**Calculated substitution energy and maximum gap near the Fermi level of niobium-doped crystals that contain sulfur**

The substitution energy and maximum gap near the Fermi level of 10 niobium-doped crystals that contain sulfur were calculated with PBE+D3(BJ) in GPAW, and the results are collected in the following table.

```
crystal   crystal structure                      defect  substitution energy (eV)  max. gap near the Fermi level (eV)
ZrHfS4                 C2/m  Nb-doped, cell of 36 atoms                       2.2                                 0.5
WMoSeS3                P3m1  Nb-doped, cell of 24 atoms                      -0.4                                 0.6
WMoS4                  Pmma  Nb-doped, cell of 24 atoms                      -0.5                                 0.6
MoS2               P6_3/mmc  Nb-doped, cell of 24 atoms                      -0.5                                 0.5
W2MoS6                   Cm  Nb-doped, cell of 36 atoms                      -0.7                                 0.8
W4Se3S5                P3m1  Nb-doped, cell of 36 atoms                      -0.7                                 0.3
WMoSe2S2               P3m1  Nb-doped, cell of 24 atoms                      -0.8                                 0.4
W3SeS5                   Cm  Nb-doped, cell of 27 atoms                      -0.9                                 0.8
WSeS                  P-6m2  Nb-doped, cell of 24 atoms                      -1.0                                 0.7
WMoTe2S2              P-6m2  Nb-doped, cell of 24 atoms                      -1.4                                 0.4
```

Maximum gap near the Fermi level and substitution energy do not appear to be related in any clear way here. No crystal in the table exceeds the substitution energy of Nb-doped ZrHfS4 (2.2 eV), and none falls below that of Nb-doped WMoTe2S2 (-1.4 eV). Only neutral defects are treated, and their energies assume that atoms are exchanged with the pure elements.